## Minimum optical phonon frequency, net spin moment per atom and formation energy of crystals that contain nickel

The table below lists the minimum optical phonon frequency, net spin moment per atom and formation energy of 8 crystals that contain nickel. All values were calculated with r2SCAN in the unnamed plane-wave code.

\begin{tabular}{lrrr}
\hline
crystal & min. optical phonon at Γ (cm⁻¹) & net moment per atom (μB) & formation energy (eV/atom) \\
\hline
NiCuO2 (R-3m) & 148 & 0.2 & -0.938 \\
CaCoNiSn2 (I-4m2) & 57 & 0.3 & -0.258 \\
NiWO4 (P2/c) & 96 & 0.3 & -1.989 \\
MnAlNiRh (Pmmm) & 148 & 1.2 & -0.662 \\
Co3Ni2Pt (I4\_1/amd) & 91 & 1.3 & -0.070 \\
FeNiSb (half-Heusler) & 179 & 1.3 & -0.026 \\
Fe2NiSn (F-43m) & 189 & 1.4 & -0.001 \\
FeNi (P4/mmm) & 212 & 1.8 & -0.105 \\
\hline
\end{tabular}

Among these crystals, NiCuO2 had the smallest net spin moment per atom (0.2 μB) and FeNi the largest (1.8 μB). A tendency was apparent for the formation energy to be higher in crystals whose net spin moment per atom was larger. A comparison of FeNi and FeNiSb gave a contrary result: FeNi had a larger net spin moment per atom (1.8 μB, against 1.3 μB for FeNiSb), but its formation energy was lower (−0.105 eV/atom, against −0.026 eV/atom). Among the crystals in the table, 3 contain iron. Their mean net spin moment per atom was 1.5 μB, while that of the others was 0.7 μB.